A table of formation energy and shear modulus for crystals that contain oxygen

All of the numbers in the following table come from calculations with MACE-MPA-0+D3(BJ), run in MACE. They give the formation energy and shear modulus of 10 crystals that contain oxygen.

```
crystal    structure  formation energy (eV/atom)  shear modulus (GPa)
TiO2          P3_121                      −3.093                11.22
ScNbSi2O8      I-4m2                      −3.048                90.87
SiO2           Fd-3m                      −2.962                54.46
NaTaO3           R-3                      −2.830                44.70
HfSiGe2O8       Cmmm                      −2.532               139.53
AlInO3           R3c                      −2.484                95.72
Al2TeO6         Cmmm                      −2.331               113.53
Ba2SeSO6          Pm                      −2.293                25.12
MgZnO2          R-3m                      −2.227                84.61
TiSnPb2O6     P4/mmm                      −2.055                85.54
```

Knowing the formation energy of a crystal in this table does not tell us much about its shear modulus, since the two show no clear relation here.